Shear modulus and mean nearest-neighbour distance across crystals of space group P-62m

For 14 crystals of space group P-62m we calculated the shear modulus and mean nearest-neighbour distance with PET-OMAD-S in UPET, and the table collects those values.

```json
[
  {"crystal": "NbVN2", "shear modulus (GPa)": 202, "mean nearest-neighbour distance (Å)": 2.13},
  {"crystal": "ZrHf2Ta3N6", "shear modulus (GPa)": 151, "mean nearest-neighbour distance (Å)": 2.20},
  {"crystal": "MgBe9Ga2", "shear modulus (GPa)": 26, "mean nearest-neighbour distance (Å)": 2.30},
  {"crystal": "Re3Bi2S3", "shear modulus (GPa)": 40, "mean nearest-neighbour distance (Å)": 2.47},
  {"crystal": "PdWGe", "shear modulus (GPa)": 79, "mean nearest-neighbour distance (Å)": 2.48},
  {"crystal": "Ti6Ga2B", "shear modulus (GPa)": 70, "mean nearest-neighbour distance (Å)": 2.51},
  {"crystal": "Hf3Cu4As2", "shear modulus (GPa)": 56, "mean nearest-neighbour distance (Å)": 2.51},
  {"crystal": "Mg6SeS5", "shear modulus (GPa)": 41, "mean nearest-neighbour distance (Å)": 2.58},
  {"crystal": "BaF2", "shear modulus (GPa)": 26, "mean nearest-neighbour distance (Å)": 2.65},
  {"crystal": "Zn3Cu2Au7", "shear modulus (GPa)": 26, "mean nearest-neighbour distance (Å)": 2.72},
  {"crystal": "Mg6Te3Se2S", "shear modulus (GPa)": 25, "mean nearest-neighbour distance (Å)": 2.76},
  {"crystal": "BaCl2", "shear modulus (GPa)": 15, "mean nearest-neighbour distance (Å)": 3.11},
  {"crystal": "BaBr2", "shear modulus (GPa)": 12, "mean nearest-neighbour distance (Å)": 3.27},
  {"crystal": "BaI2", "shear modulus (GPa)": 9, "mean nearest-neighbour distance (Å)": 3.51}
]
```

If you sort by mean nearest-neighbour distance, the shear modulus mostly goes down, so a larger mean nearest-neighbour distance tends to come with a lower shear modulus. Against the trend, Ti6Ga2B has a larger mean nearest-neighbour distance than MgBe9Ga2, 2.51 Å against 2.30 Å, and a shear modulus that is higher, 70 GPa against 26 GPa. Averaged over the 4 crystals that contain barium, the shear modulus is 16 GPa, while the others come to 72 GPa.